This table covers 7 films with (110) faces that contain lithium. Their work function, mean nearest-neighbour distance and density of states near the Fermi level were calculated in the unnamed plane-wave code at the r2SCAN level.

| crystal | crystal structure | film | work function (eV) | mean nearest-neighbour distance (Å) | DOS within 0.2 eV of the Fermi level (states/eV per atom) |
|---|---|---|---|---|---|
| Li5Sc2(110) | – | 11 Å, Sc at the surface | 3.206 | 3.042 | 1.1 |
| LiHf2Cd(110) | – | 9 Å, Li at the surface | 3.451 | 2.922 | 0.9 |
| LiNi2Sn(110) | Heusler | 10.6 Å | 4.131 | 2.497 | 0.6 |
| Li5Mg2(110) | – | 11 Å, Mg at the surface | 3.603 | 3.053 | 0.5 |
| Li5Cd2(110) | – | 11 Å, Cd at the surface | 3.864 | 2.871 | 0.5 |
| Li(110) | – | 11 Å, Li at the surface | 2.907 | 3.055 | 0.5 |
| Li2PtSb(110) | F-43m | 13.5 Å | 4.102 | 2.644 | 0.3 |

Of all entries, LiNi2Sn(110) has the largest work function, at 4.131 eV, and Li(110) the smallest, at 2.907 eV. Crystals with a larger mean nearest-neighbour distance tend to have a smaller work function. Li5Mg2(110) runs against this trend: its mean nearest-neighbour distance is larger than that of Li5Sc2(110) (3.053 Å against 3.042 Å), yet its work function, at 3.603 eV, is larger than the 3.206 eV of Li5Sc2(110).